# Minimum direct gap and electron affinity: calculated values for films with (001) faces

Below are the minimum direct gap and electron affinity of 17 films with (001) faces. Each value was computed with HSE06 in VASP. The structures were not relaxed with the method used here but were obtained earlier with PBE.

```
crystal      crystal structure                   film  minimum direct gap (eV)  electron affinity (eV)
TiS2(001)                Fd-3m                  9.8 Å                    0.944                   5.496
PtSnSe(001)              P2_13                 12.7 Å                    0.954                   4.604
SiO2(001)             P4_12_12                  5.3 Å                    4.972                   4.312
AgCl(001)            rock salt                 11.2 Å                    3.806                   3.985
PbTe(001)            rock salt                 16.4 Å                    1.307                   3.663
PbS(001)             rock salt                 15.0 Å                    1.393                   3.391
Si(001)                diamond        6.8 Å, H-capped                    2.443                   3.341
SnSe(001)            rock salt                  6.0 Å                    1.145                   3.297
Ge(001)               P4_32_12        5.3 Å, H-capped                    2.648                   3.131
ScN(001)             rock salt                 13.6 Å                    0.980                   3.079
ZrSiO4(001)             I4_1/a                 10.6 Å                    5.770                   2.868
AlPO4(001)                P2_1                  4.5 Å                    7.311                   2.285
HfO2(001)             I4_1/amd                  7.9 Å                    5.352                   1.714
NaLuO2(001)           I4_1/amd                  5.0 Å                    4.087                   1.513
SrO(001)             rock salt                  7.8 Å                    3.345                   1.187
KF(001)                      –  8 Å, K at the surface                    6.653                   0.861
RbBH4(001)               F-43m                  7.0 Å                    6.694                   0.831
```

- In most of the table, where the electron affinity is larger, the minimum direct gap is smaller.
- SiO2(001) and ScN(001) run against this tendency. Although the electron affinity of SiO2(001) is larger, 4.312 eV as against 3.079 eV, its minimum direct gap (4.972 eV) is larger than that of ScN(001) (0.980 eV).
- Likewise, AgCl(001) has a larger electron affinity than SnSe(001) (3.985 eV versus 3.297 eV), while the minimum direct gap of AgCl(001) is larger (3.806 eV versus 1.145 eV).